# Mean nearest-neighbour distance and longitudinal speed of sound for crystals that contain zinc: calculated values

The table below lists mean nearest-neighbour distance and longitudinal speed of sound for 6 crystals that contain zinc, all calculated with revPBE+D3(BJ) in SIESTA 5.4.2.

| crystal | structure | mean nearest-neighbour distance (Å) | longitudinal speed of sound (km/s) |
|---|---|---|---|
| ZnCd2Te2Se | P3m1 | 2.623 | 3.357 |
| Zn3Se2S | I-4m2 | 2.410 | 4.541 |
| ZnSnN2 | P3m1 | 2.052 | 5.499 |
| ZnGeN2 | P3m1 | 1.891 | 6.202 |
| ZnSiN2 | R3m | 1.778 | 8.049 |
| ZnSiN2 | P3m1 | 1.778 | 7.784 |

- Of all entries, ZnSiN2 (R3m) has the highest longitudinal speed of sound, at 8.049 km/s, and ZnCd2Te2Se the lowest, at 3.357 km/s.
- For most of these crystals, a higher longitudinal speed of sound goes along with a smaller mean nearest-neighbour distance.
- Here the longitudinal speed of sound decreases step by step as one element moves down its group: ZnSiN2 (P3m1) 7.784 km/s, ZnGeN2 6.202 km/s, ZnSnN2 5.499 km/s.